This table contains density of states near the Fermi level, work function and surface energy of 17 films with (10-10) faces. The values come from PBEsol calculations run in GPAW 26.7.0.

```
crystal          crystal structure    film  DOS within 0.2 eV of the Fermi level (states/eV per atom)  work function (eV)  surface energy (J/m²)
Co2Rh(10-10)                 P-3m1   6.7 Å                                                      1.337               4.790                    3.0
RuRe(10-10)                   R-3m   3.9 Å                                                      1.331               4.808                    3.4
BaTl2(10-10)              P6_3/mmc   9.1 Å                                                      1.054               3.959                    0.8
CoSe(10-10)              NiAs type   9.2 Å                                                      0.916               4.960                    0.7
TiNbC2(10-10)                 R-3m   4.5 Å                                                      0.719               4.174                    4.3
AuS(10-10)                wurtzite  13.2 Å                                                      0.692               5.694                    0.2
Zr2NbN3(10-10)               P-3m1   5.5 Å                                                      0.656               3.776                    2.7
ZrV2N3(10-10)                P-3m1  10.4 Å                                                      0.608               4.342                    2.2
RhPb(10-10)                 P6/mmm  11.4 Å                                                      0.598               4.195                    1.2
CuAu3Sn4(10-10)              P-3m1   7.4 Å                                                      0.548               4.289                    0.8
CsZrBr3(10-10)            P6_3/mmc  13.8 Å                                                      0.503               2.672                    0.1
Be2Fe(10-10)              P6_3/mmc  10.8 Å                                                      0.453               4.134                    3.5
Li5Al4(10-10)                P-3m1   3.8 Å                                                      0.443               2.472                    0.9
TiTa2C3(10-10)               P-3m1   8.1 Å                                                      0.383               4.380                    4.1
TaNb2C3(10-10)               P-3m1   5.4 Å                                                      0.360               4.071                    3.5
Ta2NbN3(10-10)               P-62m  18.0 Å                                                      0.312               4.694                    3.5
NiPdSi(10-10)                P-62m  15.8 Å                                                      0.296               4.820                    2.1
```

Within this set, density of states near the Fermi level does not follow work function in any clear way. AuS(10-10) has the largest work function, at 5.694 eV. Li5Al4(10-10) has the smallest, at 2.472 eV.